**Crystals that contain arsenic: Young's modulus, volume per atom and bulk modulus**

This table holds calculated values of the Young's modulus, volume per atom and bulk modulus for 8 crystals that contain arsenic. All calculations used LDA and were run in CP2K.

| crystal | structure | Young's modulus (GPa) | volume per atom (Å³) | bulk modulus (GPa) |
|---|---|---|---|---|
| BAs | zinc blende | 309.0 | 13.232 | 143.4 |
| RbAsO3 | cubic perovskite | 277.9 | 11.496 | 130.6 |
| ZnGa2SiAs4 | I-42m | 116.3 | 21.531 | 76.3 |
| Ga4SbAsP2 | I-4 | 117.2 | 22.130 | 75.5 |
| Al2InAs3 | I-4m2 | 94.1 | 23.952 | 69.2 |
| Al2Ga2SbAs3 | Cmm2 | 101.8 | 23.668 | 68.5 |
| Al2InSbAs2 | Imm2 | 85.9 | 25.757 | 62.7 |
| AlGaBiAs | I2_12_12_1 | 84.5 | 26.118 | 57.9 |

In most cases, the crystal with the larger volume per atom has the lower Young's modulus. Compare BAs and RbAsO3: BAs has a larger volume per atom, 13.232 Å³ against 11.496 Å³, and still its Young's modulus of 309.0 GPa is higher than the 277.9 GPa of RbAsO3.